**The outward shift of the neighbours, maximum shift of a host atom and defect formation energy of indium vacancies**

This table brings together 12 indium vacancies and reports their outward shift of the neighbours, maximum shift of a host atom and defect formation energy, which we compute with PBEsol in the unnamed code.

```
crystal      crystal structure                                      defect  mean outward shift of neighbours (Å)  max. shift of a host atom (Å)  defect formation energy (eV)
In2HgTe4                   I-4  In vacancy (site 1 of 2), cell of 34 atoms                                  -0.7                            0.9                         2.460
Ga4In3Sb6As                 Cm  In vacancy (site 3 of 3), cell of 27 atoms                                  -0.5                            0.6                         1.829
GaIn2Sb3                  P3m1  In vacancy (site 1 of 2), cell of 23 atoms                                  -0.5                            0.5                         2.064
In6As5P                     Cm  In vacancy (site 5 of 6), cell of 35 atoms                                  -0.4                            0.4                         3.302
GaInAs2                  P-4m2  In vacancy (site 2 of 2), cell of 23 atoms                                  -0.4                            0.5                         3.175
In5As2P2N                  R3m  In vacancy (site 5 of 5), cell of 29 atoms                                  -0.4                            0.5                         3.438
In2AsP                   P-4m2                In vacancy, cell of 31 atoms                                  -0.4                            0.5                         3.762
Al3In                   I4/mmm                In vacancy, cell of 35 atoms                                  -0.1                            0.2                         0.445
Ac3In                 P6_3/mmc                In vacancy, cell of 23 atoms                                   0.0                            0.1                         1.979
Al3InN4                   P3m1                In vacancy, cell of 31 atoms                                   0.1                            0.2                         5.571
In2CuO4                 spinel                In vacancy, cell of 27 atoms                                   0.2                            0.2                         6.063
In2CS                     P3m1  In vacancy (4-fold site), cell of 35 atoms                                   0.4                            0.4                         2.252
```

Crystals with a larger outward shift of the neighbours tend to have a smaller maximum shift of a host atom. The In vacancy in In2CS and the In vacancy in Ac3In run against this trend: the In vacancy in In2CS has the larger outward shift of the neighbours (0.4 Å against 0.0 Å), yet its maximum shift of a host atom is larger, 0.4 Å against 0.1 Å. The outward shift of the neighbours ranges from -0.7 Å for the In vacancy in In2HgTe4 to 0.4 Å for the In vacancy in In2CS. The defect energies refer to neutral defects, with atoms exchanged with the pure elements.